Results on Debye temperature, longitudinal speed of sound, Poisson's ratio and mean nearest-neighbour distance for crystals that contain silicon

Calculations with MACE-MPA-0 in MACE have now been completed for 18 crystals that contain silicon, and the table presents the resulting Debye temperature, longitudinal speed of sound, Poisson's ratio and mean nearest-neighbour distance. These calculations leave open whether all of the crystals can actually be made, and some of them have so far existed only on paper.

```
crystal               elastic Debye temperature (K)  longitudinal speed of sound (km/s)  Poisson's ratio  mean nearest-neighbour distance (Å)
Co3PdRuSi10 (Imm2)                              323                                 6.2           0.4208                                2.331
Ni3PtSi4Ge4 (I4/mmm)                            302                                 5.1           0.3788                                2.419
NiPd3Pt2Si3 (Pm)                                294                                 4.7           0.3757                                2.399
NiPt5SiGe3 (Amm2)                               266                                 4.2           0.3564                                2.481
Si9Sn5 (R3m)                                    301                                 5.3           0.3296                                2.496
Nb4Co4SiGe3 (P-43m)                             434                                 6.3           0.3196                                2.472
NiPd3Si2Ge2 (Pm)                                347                                 5.0           0.3195                                2.421
V3MoSi2 (Fmm2)                                  505                                 6.9           0.3103                                2.453
FeNi3Si4 (R3)                                   564                                 7.1           0.3044                                2.325
Mg4SiGe3N8 (P1)                                 577                                 7.6           0.3006                                1.892
CdSiO3 (R-3c)                                   632                                 7.4           0.2905                                1.921
Ba4SiGe3O12 (P1)                                295                                 4.2           0.2814                                1.910
Cr3MoSi4 (R3)                                   600                                 7.5           0.2602                                2.375
VMnSi4 (C2/m)                                   704                                 8.4           0.2443                                2.489
Zr3Si2O10 (C2/m)                                471                                 5.6           0.2435                                1.833
Si2GeSnO8 (P-1)                                 804                                 8.8           0.2415                                1.817
W4Si7Ge (Amm2)                                  599                                 7.4           0.2324                                2.609
WMoSi2Ge2 (P4mm)                                544                                 6.6           0.2048                                2.618
```

The table shows a tendency for Debye temperature and longitudinal speed of sound to increase together, though not without exceptions. CdSiO3 and Mg4SiGe3N8 form an exception: the higher Debye temperature belongs to CdSiO3 (632 K, compared with 577 K), whereas its longitudinal speed of sound (7.4 km/s) is lower than that of Mg4SiGe3N8 (7.6 km/s). The 3 crystals that contain platinum have a mean longitudinal speed of sound of 4.7 km/s, compared with 6.7 km/s for the others.